# Crystals that contain barium: volume per atom, density and formation energy

This table contains 20 crystals that contain barium. Their volume per atom, density and formation energy were computed with PBEsol in VASP 6.6.1. The mean atomic mass is not a result of the calculations but follows from the chemical formula.

| crystal | volume per atom (Å³) | density (g/cm³) | mean atomic mass (u) | formation energy (eV/atom) |
|---|---|---|---|---|
| BaTiAl2O6 (P4/mmm) | 10.3 | 5.41 | 34 | -2.67 |
| BaAl2SnO6 (I-42m) | 11.0 | 6.15 | 41 | -2.46 |
| BaMg2S3 (Cmcm) | 25.3 | 3.09 | 47 | -1.48 |
| BaN2 (C2/c) | 17.7 | 5.16 | 55 | -0.71 |
| BaSrMnWO6 (F-43m) | 13.1 | 7.07 | 56 | -2.52 |
| Ba4AlGa3Si4H4 (P3m1) | 20.0 | 4.68 | 56 | -0.49 |
| Ba3VRhO7 (I4mm) | 13.9 | 6.73 | 56 | -2.36 |
| Ba2LaRuO6 (R-3) | 15.4 | 6.57 | 61 | -2.47 |
| Ba4BiSb2AsO12 (I4/mmm) | 14.7 | 7.15 | 63 | -2.10 |
| K3BaSe2Cl (P4/mmm) | 37.9 | 2.80 | 64 | -1.51 |
| BaTa2O6 (Pbam) | 13.8 | 7.96 | 66 | -3.09 |
| Ba4ZnCu2HgO8 (I4/mmm) | 17.4 | 6.38 | 67 | -1.80 |
| BaZrSi2 (Amm2) | 24.9 | 4.75 | 71 | -0.42 |
| BaCa2Sb2 (Cmc2_1) | 35.1 | 4.36 | 92 | -1.04 |
| Ba2CeMoSe6 (P4/mmm) | 28.9 | 5.66 | 98 | -1.19 |
| BaTeSe (Cc) | 36.1 | 5.28 | 115 | -1.25 |
| Ba2TiNbTe6 (P-3m1) | 30.8 | 6.37 | 118 | -0.97 |
| Ba2CdHgTe4 (Pmn2_1) | 36.6 | 6.23 | 137 | -0.98 |
| BaHgTe2 (R-3m) | 34.6 | 7.11 | 148 | -0.74 |
| BaAu5 (P6/mmm) | 21.5 | 14.46 | 187 | -0.44 |

The largest volume per atom in the table is found for K3BaSe2Cl (37.9 Å³), the smallest for BaTiAl2O6 (10.3 Å³). As a rule, crystals whose volume per atom is larger also have a higher mean atomic mass. The tendency is not followed by K3BaSe2Cl and BaAu5. Although the volume per atom of K3BaSe2Cl is larger (37.9 Å³ against 21.5 Å³), its mean atomic mass is lower than that of BaAu5 (64 u against 187 u). A further exception is formed by BaMg2S3 and BaTa2O6: BaMg2S3 has the larger volume per atom of the two (25.3 Å³ against 13.8 Å³), yet its mean atomic mass is lower than that of BaTa2O6 (47 u against 66 u). A mean volume per atom of 13.7 Å³ is found for the 8 crystals that contain oxygen. The others average 29.1 Å³.